The formation energy and volume per atom below were calculated for 8 crystals that contain indium with PBE, using CP2K 2026.2. Unlike the other columns, mean atomic mass is taken from the formula rather than calculated.

```json
[
  {"crystal": "GaIn", "structure": "I-4m2", "mean atomic mass (u)": 92.27, "formation energy (eV/atom)": 0.0903, "volume per atom (Å³)": 24.6},
  {"crystal": "In3Au7", "structure": "C2", "mean atomic mass (u)": 172.32, "formation energy (eV/atom)": -0.1081, "volume per atom (Å³)": 19.4},
  {"crystal": "ScAlInN3", "structure": "Imm2", "mean atomic mass (u)": 38.13, "formation energy (eV/atom)": -0.8052, "volume per atom (Å³)": 11.1},
  {"crystal": "Sc3InN4", "structure": "C2/c", "mean atomic mass (u)": 38.21, "formation energy (eV/atom)": -1.3941, "volume per atom (Å³)": 11.9},
  {"crystal": "Y3InN4", "structure": "Pm-3m", "mean atomic mass (u)": 54.70, "formation energy (eV/atom)": -1.2471, "volume per atom (Å³)": 14.5},
  {"crystal": "GaInTeS", "structure": "Pm", "mean atomic mass (u)": 86.05, "formation energy (eV/atom)": -0.4497, "volume per atom (Å³)": 31.1},
  {"crystal": "In4Sb3As", "structure": "R3m", "mean atomic mass (u)": 112.44, "formation energy (eV/atom)": -0.1501, "volume per atom (Å³)": 35.1},
  {"crystal": "Sc2AlInN4", "structure": "P3m1", "mean atomic mass (u)": 35.97, "formation energy (eV/atom)": -1.1426, "volume per atom (Å³)": 13.9}
]
```

The volume per atom is largest for In4Sb3As, at 35.1 Å³, and smallest for ScAlInN3, at 11.1 Å³. The mean atomic mass is mostly higher where the volume per atom is larger. Against this tendency, the volume per atom of GaInTeS exceeds that of In3Au7 (31.1 Å³ against 19.4 Å³), while its mean atomic mass is lower: 86.05 u against 172.32 u. Mean volume per atom: 12.8 Å³ for the 4 crystals that contain nitrogen, 27.6 Å³ for the rest.

Volumes from PBE are usually slightly larger than measured ones, which makes densities slightly too low.